Below are volume per atom, formation energy, shear modulus and bulk modulus of 13 crystals of space group C2/m that contain silicon. They come from PET-OMat-S calculations run in UPET 0.3.1.

```
crystal     volume per atom (Å³)  formation energy (eV/atom)  shear modulus (GPa)  bulk modulus (GPa)
Ti2SiGe                    15.49                      −0.497                   44              121.17
Co3IrSi8                   13.62                      −0.441                   56              162.94
CoNi2IrSi8                 13.74                      −0.419                   41              162.45
SiGePb2                    29.54                       0.255                    4               28.44
Pt6Si3Ge                   15.57                      −0.614                   65              190.36
TaMnSi4                    13.26                      −0.339                  128              175.26
W3Mo2Si10                  13.63                      −0.394                  160              210.04
W3Si4Ge2                   14.25                      −0.181                  143              194.88
CaHfMn4Si4                 15.03                      −0.500                   69              134.38
Zr2GaSi3                   17.18                      −0.621                   76              113.52
NbReSi4                    13.91                      −0.427                  159              203.19
SiSnC                      17.43                       0.476                   67              103.65
Al8Si3C3                   15.82                       0.168                   33               92.39
```

- W3Mo2Si10 has the highest shear modulus in the table, at 160 GPa. SiGePb2 has the lowest, at 4 GPa.
- Crystals with a higher shear modulus mostly have a higher bulk modulus as well.
- Zr2GaSi3 and Co3IrSi8 go against the tendency. The shear modulus is higher for Zr2GaSi3, at 76 GPa against 56 GPa. Its bulk modulus is still lower, at 113.52 GPa against 162.94 GPa.